**Table of densities of states near the Fermi level for crystals of four elements**

I calculated the densities of states near the Fermi level of 12 crystals of four elements with PBEsol, using SIESTA 5.4.2, and the table lists the results. The structures used here had been relaxed beforehand with PBE, not with the method of the calculations themselves. Of the quantities listed, only the mean atomic mass is not a calculated value, because it is given by the formula.

```
crystal     structure  DOS within 0.2 eV of the Fermi level (states/eV per atom)  mean atomic mass (u)
Mn3Ni3SbP2        P-6                                                       0.76                  58.3
LaNi2SiSn        I4mm                                                       0.78                  80.6
LuYTi2O6       P4/mmm                                                       0.38                  45.6
ZrTaNbS6         P3m1                                                       0.30                  61.9
ZrTiNbO6         P3m1                                                       0.49                  36.4
CdCu2SnO4       P-3m1                                                       0.61                  52.8
Ba2TiNbO6      P4/mmm                                                       0.21                  51.1
TaNb2V2N5         R3m                                                       0.64                  53.9
BaSrPd4As4       C2/m                                                       0.44                  95.0
TaGe2Pb2C        P3m1                                                       0.47                 125.4
ZrHf2CN2       I4/mmm                                                       0.25                  81.4
Al2In2CoAu       R-3m                                                       0.52                  89.9
```

- I find the highest density of states near the Fermi level for LaNi2SiSn and the lowest for Ba2TiNbO6, at 0.78 states/eV per atom and 0.21 states/eV per atom respectively.
- Knowing the density of states near the Fermi level of a crystal in this table tells little about its mean atomic mass.
- Averaged over the 3 crystals that contain zirconium, the density of states near the Fermi level comes to 0.35 states/eV per atom, against 0.53 states/eV per atom for the rest.

These calculations say nothing about whether each crystal can be made. Some of them exist only on paper.